# Crystals of two elements: calculated shear modulus, static permittivity, c-axis lattice thermal conductivity at 300 K and refractive index

The shear modulus, static permittivity, c-axis lattice thermal conductivity at 300 K and refractive index of 17 crystals of two elements are tabulated below. I obtained them from calculations with PBEsol, carried out in VASP.

| crystal | structure | shear modulus (GPa) | static relative permittivity | c-axis lattice thermal conductivity at 300 K (W/(m K)) | long-wavelength refractive index |
|---|---|---|---|---|---|
| AlF3 | R-3c | 62.52 | 4.8 | 20 | 1.407 |
| GeO2 | I-42d | 17.00 | 5.2 | 8 | 1.671 |
| MgF2 | rutile | 51.57 | 5.3 | 27 | 1.414 |
| MgS | P6_3mc | 18.13 | 6.7 | 21 | 2.029 |
| BN | wurtzite | 389.55 | 6.8 | 686 | 2.155 |
| BeS | wurtzite | 64.94 | 7.2 | 141 | 2.325 |
| ZnF2 | rutile | 35.26 | 7.8 | 9 | 1.604 |
| SiC3 | P-4m2 | 263.94 | 8.9 | 221 | 2.691 |
| ZnS | P6_3mc | 34.43 | 8.9 | 33 | 2.456 |
| LaCl3 | P6_3/m | 18.99 | 9.2 | 3 | 1.981 |
| SiSe2 | I-42d | 15.33 | 9.2 | 5 | 2.615 |
| Al2O3 | R-3c | 154.43 | 10.2 | 37 | 1.807 |
| SiC | R3m | 186.21 | 10.6 | 315 | 2.683 |
| AlAs | wurtzite | 37.99 | 11.5 | 58 | 3.089 |
| TeO3 | R-3c | 100.46 | 14.2 | 63 | 2.302 |
| MgTe | NiAs type | 23.37 | 18.9 | 4 | 3.008 |
| Mg3P2 | P-3m1 | 30.17 | 21.0 | 3 | 3.053 |

Shear modulus and c-axis lattice thermal conductivity at 300 K broadly move together. Most crystals with a higher shear modulus also have a higher c-axis lattice thermal conductivity at 300 K. Not every crystal fits. Compared with GeO2, Mg3P2 has a higher shear modulus (30.17 GPa versus 17.00 GPa) but a lower c-axis lattice thermal conductivity at 300 K (3 W/(m K) versus 8 W/(m K)).